**Crystals that contain chromium: density of states near the Fermi level and volume per atom**

This table lists the density of states near the Fermi level and volume per atom of 9 crystals that contain chromium, which I calculated with PBEsol in VASP.

```
crystal           DOS within 0.2 eV of the Fermi level (states/eV per atom)  volume per atom (Å³)
MnCr2CoB2 (Cm)                                                          0.7                  8.71
CrNiAs (P-62m)                                                          0.6                 12.81
CrNi4 (I4/m)                                                            1.2                 10.41
CrW4 (R-3m)                                                             0.5                 14.92
Cr2S3O3 (Cmmm)                                                          0.4                 16.07
Cr7W (P2/m)                                                             0.7                 11.81
Cr5Mo3 (P4/mmm)                                                         0.7                 12.79
MnCr3GaIn (P4mm)                                                        0.8                 12.91
CrSeO6 (P4mm)                                                           0.3                 13.62
```

I see a tendency for crystals with a larger volume per atom to have a lower density of states near the Fermi level, with some exceptions. Compare MnCr3GaIn with MnCr2CoB2. With 12.91 Å³ against 8.71 Å³, MnCr3GaIn has a larger volume per atom, yet its density of states near the Fermi level of 0.8 states/eV per atom is higher than the 0.7 states/eV per atom of MnCr2CoB2. The volume per atom ranges from 8.71 Å³ for MnCr2CoB2 up to 16.07 Å³ for Cr2S3O3.